Computed gap between filled and empty levels and distance to the site's neighbours for hafnium-doped crystals

The table lists the gap between filled and empty levels and distance to the site's neighbours of 8 hafnium-doped crystals, all calculated with PBEsol in VASP.

| crystal | crystal structure | defect | gap between filled and empty levels (eV) | mean distance to neighbours (Å) |
|---|---|---|---|---|
| TaNbP4 | Cm | Hf-doped, cell of 36 atoms | 0.000 | 2.775 |
| InP | zinc blende | Hf-doped, cell of 32 atoms | 0.000 | 2.503 |
| ScTaO4 | Pc | Hf-doped, cell of 24 atoms | 0.000 | 2.126 |
| Li2NbBiO6 | R3 | Hf-doped, cell of 40 atoms | 0.000 | 2.076 |
| ZrTiO4 | Pnc2 | Hf-doped, cell of 24 atoms | 3.137 | 2.073 |
| Ba2ZrTiO6 | Fm-3m | Hf-doped, cell of 40 atoms | 2.357 | 2.052 |
| ZrTi2Pb3O9 | Pm | Hf-doped, cell of 30 atoms | 2.210 | 2.042 |
| TiO2 | I4_1/amd | Hf-doped, −1% biaxial strain in the (001) plane, cell of 30 atoms | 2.351 | 2.036 |

Where the distance to the site's neighbours is larger, the gap between filled and empty levels is usually smaller. An exception is Hf-doped ZrTiO4 against Hf-doped ZrTi2Pb3O9: Hf-doped ZrTiO4 has the larger distance to the site's neighbours of the two (2.073 Å against 2.042 Å), yet its gap between filled and empty levels of 3.137 eV is larger than that of Hf-doped ZrTi2Pb3O9 (2.210 eV).